Calculations with MACE-MPA-0+D3(BJ) in MACE gave the lattice parameter b and transverse speed of sound shown below for 6 crystals of space group Imma that contain oxygen. The mean atomic mass is not a calculated result. It follows from the chemical formula.

| crystal | b (Å) | mean atomic mass (u) | transverse speed of sound (km/s) |
|---|---|---|---|
| Y2Cu2SeSO2 | 5.466 | 56 | 2.369 |
| ZnAlInO4 | 6.162 | 39 | 3.621 |
| ScZnGaO4 | 6.159 | 35 | 3.724 |
| KNbWO6 | 7.362 | 46 | 3.937 |
| ZnAlGaO4 | 5.883 | 32 | 4.006 |
| ScZnAlO4 | 6.091 | 29 | 4.282 |

The transverse speed of sound ranges from 2.369 km/s for Y2Cu2SeSO2 to 4.282 km/s for ScZnAlO4. Crystals with a higher mean atomic mass mostly have a lower transverse speed of sound.

KNbWO6 departs from the tendency relative to ZnAlInO4: a higher mean atomic mass (46 u against 39 u) with a higher transverse speed of sound (3.937 km/s against 3.621 km/s). The 3 crystals that contain aluminium have a mean transverse speed of sound of 3.970 km/s. The others average 3.343 km/s.